For 18 crystals that contain silver, the formation energy, volume per atom and density were calculated with MACE-MPA-0 using MACE 0.3.16, and the results are collected in the following table.

| crystal | structure | formation energy (eV/atom) | volume per atom (Å³) | density (g/cm³) |
|---|---|---|---|---|
| YTi2AgO6 | Pmn2_1 | -2.84 | 11.620 | 5.55 |
| Sc4Cu3AgO8 | R-3m | -2.47 | 13.412 | 4.69 |
| La3AgSnS7 | P6_3 | -1.52 | 24.125 | 4.98 |
| Na6AgAuO4 | Cmmm | -1.16 | 18.575 | 3.78 |
| Zn2GaAgS4 | Aem2 | -0.64 | 21.251 | 4.26 |
| Ba2CoAgAs2 | Pmm2 | -0.61 | 26.834 | 6.10 |
| In2CuAgTe2Se2 | C2 | -0.37 | 30.145 | 5.61 |
| InAgHg2Se4 | Cm | -0.31 | 30.247 | 6.45 |
| LiTi2Ag | P4mm | -0.04 | 17.243 | 5.07 |
| AgTe | rock salt | -0.03 | 25.199 | 7.76 |
| InAg2 | P6_3/mmc | -0.01 | 19.781 | 9.25 |
| In2Ag | P-3m1 | 0.01 | 23.521 | 7.94 |
| InCu2Ag | P4/mmm | 0.04 | 15.864 | 9.15 |
| Ni3Ag3Sn2 | Pmm2 | 0.05 | 16.121 | 9.49 |
| CoAgGe2 | Pmn2_1 | 0.07 | 16.756 | 7.73 |
| MgAg2Pb | P6_3/mmc | 0.11 | 23.275 | 7.98 |
| Ni3Ag2 | R-3m | 0.22 | 13.822 | 9.41 |
| CoNiAg | P3m1 | 0.27 | 13.446 | 9.28 |

In this set, InAgHg2Se4 stands at the top in volume per atom, with 30.247 Å³, and YTi2AgO6 at the bottom, with 11.620 Å³. The density does not follow the volume per atom in any evident way here. The relation used here is simple: density equals mean atomic mass over volume per atom. A factor of 1.6605 converts the value from u per Å³ to g/cm³. A similar volume per atom does not guarantee a similar density. For Sc4Cu3AgO8 the two values are 13.412 Å³ and 4.69 g/cm³, and for CoNiAg they are 13.446 Å³ and 9.28 g/cm³.